For 16 crystals that contain chlorine, we calculated the band gap, density and mean nearest-neighbour distance with PBEsol, using VASP, and the results are collected in the table below.

| crystal | band gap (eV) | density (g/cm³) | mean nearest-neighbour distance (Å) |
|---|---|---|---|
| Li6ICl5 (Cmmm) | 5.409 | 2.645 | 2.5088 |
| Na3LiCl4 (Pm-3m) | 5.195 | 2.177 | 2.7481 |
| RbK5Cl6 (C2/m) | 5.042 | 2.186 | 3.1104 |
| K2MgCl4 (I4/mmm) | 4.857 | 2.171 | 2.6372 |
| CsCl (zinc blende) | 4.473 | 2.486 | 3.3177 |
| Na6ICl5 (Cmmm) | 4.463 | 2.552 | 2.7959 |
| K3Br2Cl (P3m1) | 4.290 | 2.570 | 3.2160 |
| Na3ClO (Pm-3m) | 2.071 | 2.221 | 2.4266 |
| Cs2PdCl4 (P4/mmm) | 1.752 | 3.393 | 2.6391 |
| Ca3NCl3 (Pm-3m) | 1.382 | 2.640 | 2.6646 |
| CdPtCl6 (R-3) | 1.377 | 4.817 | 2.3632 |
| Cs4NiAs2Cl12 (R-3m) | 0.764 | 3.685 | 2.5961 |
| CsGeCl3 (cubic perovskite) | 0.592 | 3.661 | 2.8212 |
| Ce3TaCl3O6 (P6_3/m) | 0.000 | 6.880 | 2.2874 |
| Bi2SbCl (R-3m) | 0.000 | 8.489 | 3.0811 |
| HgCl (I4_1/amd) | 0.000 | 7.843 | 2.6572 |

The highest density in the table belongs to Bi2SbCl (8.489 g/cm³), and the lowest belongs to K2MgCl4 (2.171 g/cm³). In general, the band gap is smaller where the density is higher, although the trend is not strict.

The trend does not hold for Li6ICl5 and Na3ClO. Although the density of Li6ICl5, 2.645 g/cm³, is higher than that of Na3ClO, 2.221 g/cm³, its band gap is larger, at 5.409 eV against 2.071 eV. With an almost equal density, 2.645 g/cm³ for Li6ICl5 and 2.640 g/cm³ for Ca3NCl3, the two crystals still differ clearly in their band gap: 5.409 eV against 1.382 eV.